This table gives mean nearest-neighbour distances for 13 crystals that contain silicon. Calculations done in UPET at the PET-OMat-S level. The mean atomic mass column comes from the formula, not from the calculations.

| crystal | structure | mean nearest-neighbour distance (Å) | mean atomic mass (u) |
|---|---|---|---|
| LaCuSi | P6_3/mmc | 2.70 | 76.85 |
| HfTiSi2 | Pmm2 | 2.58 | 70.63 |
| HfPtSi2 | Pmc2_1 | 2.55 | 107.44 |
| HfVSi2 | Cmmm | 2.53 | 71.40 |
| NiPdPt6Si8 | Cm | 2.41 | 97.52 |
| Zr2HfCo6Si6 | C2/m | 2.37 | 58.87 |
| Si3SnS8 | C2 | 2.17 | 38.29 |
| NbSiSnC | Pmm2 | 2.15 | 62.93 |
| SiGeC | Imma | 2.04 | 37.58 |
| Tl2SiF6 | Fm-3m | 2.03 | 61.20 |
| Na2SiO3 | Cmc2_1 | 1.86 | 20.34 |
| ZrHfSi2O8 | P422 | 1.77 | 37.82 |
| SiGeO4 | P321 | 1.67 | 27.45 |

Crystals with a higher mean atomic mass mostly have a larger mean nearest-neighbour distance too. Not without exceptions. One case that does not fit: NiPdPt6Si8 against HfTiSi2. The mean atomic mass of NiPdPt6Si8 is higher (97.52 u against 70.63 u). Its mean nearest-neighbour distance is smaller (2.41 Å against 2.58 Å).

A further exception is HfPtSi2 versus LaCuSi. HfPtSi2 has mean atomic mass 107.44 u and mean nearest-neighbour distance 2.55 Å. LaCuSi has mean atomic mass 76.85 u and mean nearest-neighbour distance 2.70 Å. The higher mean atomic mass goes with the smaller mean nearest-neighbour distance here too. LaCuSi has the largest mean nearest-neighbour distance in the table, 2.70 Å. SiGeO4 has the smallest, 1.67 Å.